### Band gap and electron affinity results for films that contain aluminium

All values in this table were calculated with PBEsol, using Quantum ESPRESSO. It covers the band gap and electron affinity of 13 films that contain aluminium.

| crystal | crystal structure | film | band gap (eV) | electron affinity (eV) |
|---|---|---|---|---|
| Al5As4P(11-20) | R3m | 6.0 Å | 0.24 | 5.173 |
| Al2B2SbAs3(010) | Cm | 7.4 Å | 0.39 | 4.482 |
| Al2GaSb3(11-20) | – | 9 Å, Sb at the surface | 0.61 | 4.170 |
| AlCuSe2(110) | I-42d | 5.9 Å | 0.63 | 4.861 |
| Al2AsP(100) | Pmn2_1 | 9.9 Å | 0.80 | 4.727 |
| InAlN2(110) | I-42d | 8.3 Å | 0.92 | 4.388 |
| AlIn4As5(100) | I-4m2 | 8.5 Å | 0.92 | 4.033 |
| AlSb(10-10) | wurtzite | 7.5 Å | 1.03 | 3.908 |
| AlGaSbP(11-20) | P3m1 | 8.2 Å | 1.18 | 3.894 |
| Al2GaInN4(11-20) | P3m1 | 8.1 Å | 1.30 | 4.164 |
| AlGa2InP4(010) | Cm | 7.8 Å | 1.67 | 3.885 |
| Sc2Al3Ga5N10(11-20) | – | 8 Å, Sc at the surface | 2.10 | 2.372 |
| Al2GaN3(11-20) | P3m1 | 9.4 Å | 2.23 | 3.499 |

A larger electron affinity mostly went together with a smaller band gap. Against the tendency, AlCuSe2(110) shows a larger electron affinity than Al2B2SbAs3(010) (4.861 eV vs. 4.482 eV), while its band gap is larger (0.63 eV vs. 0.39 eV). The mean electron affinity was 3.664 eV among the 6 crystals that contain gallium and 4.510 eV among the rest. The electron affinity ranged from 2.372 eV for Sc2Al3Ga5N10(11-20) to 5.173 eV for Al5As4P(11-20).